This table gives elastic constant C44 and Young's modulus for 10 crystals of space group P-43m. None of these values are measured. They come from PBE calculations carried out in Quantum ESPRESSO 7.5. The mean atomic mass in the table is not a result of the calculations. It follows directly from the formula.

```
crystal   C44 (GPa)  mean atomic mass (u)  Young's modulus (GPa)
Hf3TiO8          30                 59.28                    147
Al4SbAs3         47                 56.81                     92
Y3GaN4           49                 49.06                     90
Al3BAs4          60                 48.93                    121
Mg4HfN4          71                 36.86                    186
Al3BP4           73                 26.96                    147
InB3N4          145                 25.41                    357
Al3BN4          196                 18.47                    356
LiBF4            13                 15.62                     43
SiC7            380                 14.02                    758
```

SiC7 has the highest Young's modulus in the table (758 GPa), and LiBF4 the lowest (43 GPa). The Young's modulus and the elastic constant C44 tend to go together in this table: a higher Young's modulus usually comes with a higher elastic constant C44. Compare Hf3TiO8 with Y3GaN4. Although Hf3TiO8 has the higher Young's modulus (147 GPa versus 90 GPa), its elastic constant C44 of 30 GPa is lower than the 49 GPa of Y3GaN4.